All mean nearest-neighbour distance, minimum direct gap and electron affinity values for the 11 films that contain bismuth below were calculated in GPAW 26.7.0 at the PBEsol level.

\begin{tabular}{lrrrrr}
\hline
crystal & crystal structure & film & mean nearest-neighbour distance (Å) & minimum direct gap (eV) & electron affinity (eV) \\
\hline
BiAsO4(001) & I4\_1/a & 5.8 Å & 1.830 & 2.9 & 4.58 \\
TaBiO4(110) & I4\_1/amd & 7.9 Å & 1.933 & 3.1 & 4.38 \\
CuBiS2(010) & Pnma & 5.8 Å & 2.314 & 0.9 & 4.26 \\
Li2LuBiS4(010) & C2/m & 5.8 Å & 2.551 & 0.7 & 4.22 \\
Ga2BiSb(110) & – & 9 Å, Sb at the surface & 2.682 & 0.3 & 4.16 \\
AlGa2Bi3(100) & I-4m2 & 9.0 Å & 2.735 & 0.2 & 4.02 \\
Bi4Te3S3(010) & Cm & 8.4 Å & 2.702 & 1.0 & 4.01 \\
Ga2BiAs(11-20) & R3m & 4.2 Å & 2.498 & 1.3 & 3.75 \\
Al3BiAs2(100) & I-4m2 & 4.2 Å & 2.460 & 1.1 & 3.64 \\
Bi2TeO2(101) & I4/mmm & 7.6 Å & 2.349 & 1.1 & 3.23 \\
Li3Bi(0001) & P6\_3/mmc & 8.5 Å & 2.715 & 1.0 & 2.12 \\
\hline
\end{tabular}

The mean nearest-neighbour distance is largest for AlGa2Bi3(100), at 2.735 Å, and smallest for BiAsO4(001), at 1.830 Å. In general, a larger mean nearest-neighbour distance goes along with a smaller minimum direct gap in this set. The tendency does not hold for every pair. Ga2BiAs(11-20) has the larger mean nearest-neighbour distance (2.498 Å against 2.314 Å for CuBiS2(010)), yet its minimum direct gap of 1.3 eV is larger than that of CuBiS2(010), at 0.9 eV.